## Volume per atom, density and formation energy across crystals of space group Cm

PBEsol calculations in the unnamed code gave the volume per atom, density and formation energy listed here for 14 crystals of space group Cm.

```
crystal          volume per atom (Å³)  density (g/cm³)  formation energy (eV/atom)
Al6AsN5                          12.0            3.528                     -1.0594
ZrHfGe2O8                        12.7            5.933                     -2.5484
Ni5Pd2IrSi8                      12.9            7.455                     -0.6058
ZrV3Si8                          13.6            4.766                     -0.4289
HfTiNb2Si8                       14.8            5.959                     -0.5764
Hf6CoNi3Si6                      14.8           10.309                     -0.9347
AlGa3P2N2                        15.2            4.444                     -0.4087
AlGa3As2N2                       16.2            5.314                     -0.2961
AlGa3Sb2N2                       18.3            5.751                     -0.0535
TiNb2MoS8                        21.0            3.869                     -0.8719
Ga6SbAs2P3                       22.2            4.878                     -0.2892
Al3Ga2In4Sb3As6                  27.1            5.088                     -0.1839
AlIn4Sb2P3                       27.5            4.962                     -0.1642
Pb2Sb2Te5                        33.6            7.114                     -0.1666
```

Where the formation energy is higher, the volume per atom is usually larger too. ZrV3Si8 and TiNb2MoS8 are an exception. With -0.4289 eV/atom against -0.8719 eV/atom, ZrV3Si8 has the higher formation energy, yet its volume per atom of 13.6 Å³ is smaller than the 21.0 Å³ of TiNb2MoS8. A further exception: with -0.0535 eV/atom against -0.1839 eV/atom, AlGa3Sb2N2 has a higher formation energy than Al3Ga2In4Sb3As6, yet a smaller volume per atom (18.3 Å³ against 27.1 Å³).